Results for crystals of space group P3m1: densities of states near the Fermi level

Below are densities of states near the Fermi level for 10 crystals of space group P3m1. These are calculated values, obtained with PBEsol in GPAW 26.7.0. All structures had first been relaxed using PBE+D3(BJ). Unlike the other columns, the mean atomic mass follows directly from the formula.

```
crystal    mean atomic mass (u)  DOS within 0.2 eV of the Fermi level (states/eV per atom)
TaReTeS3                   98.5                                                       0.95
VMoSe2S2                   61.5                                                       0.44
VMoSe3S                    69.3                                                       0.39
Re2Se3S                   106.9                                                       0.72
VReSe2S2                   76.5                                                       0.70
PtReSe2S2                 100.6                                                       0.75
NbSnSeS3                   64.5                                                       0.42
VWSe2S2                    76.1                                                       0.43
ReMoSe2S2                  84.0                                                       0.47
TaSnTeS3                   87.2                                                       0.48
```

TaReTeS3 has the highest density of states near the Fermi level in the table, at 0.95 states/eV per atom. VMoSe3S has the lowest, at 0.39 states/eV per atom. Crystals with a higher mean atomic mass mostly have a higher density of states near the Fermi level as well.

An exception: VMoSe3S has a higher mean atomic mass than VMoSe2S2 (69.3 u against 61.5 u), yet its density of states near the Fermi level of 0.39 states/eV per atom is lower than the 0.44 states/eV per atom of VMoSe2S2. Re2Se3S is another exception. It has the higher mean atomic mass (106.9 u against 98.5 u for TaReTeS3), but its density of states near the Fermi level is lower: 0.72 states/eV per atom against 0.95 states/eV per atom. The mean density of states near the Fermi level is 0.72 states/eV per atom for crystals that contain rhenium, of which there are 5. For the rest it is 0.43 states/eV per atom. VReSe2S2 and VWSe2S2 are close in mean atomic mass (76.5 u, 76.1 u) but not in density of states near the Fermi level (0.70 states/eV per atom, 0.43 states/eV per atom).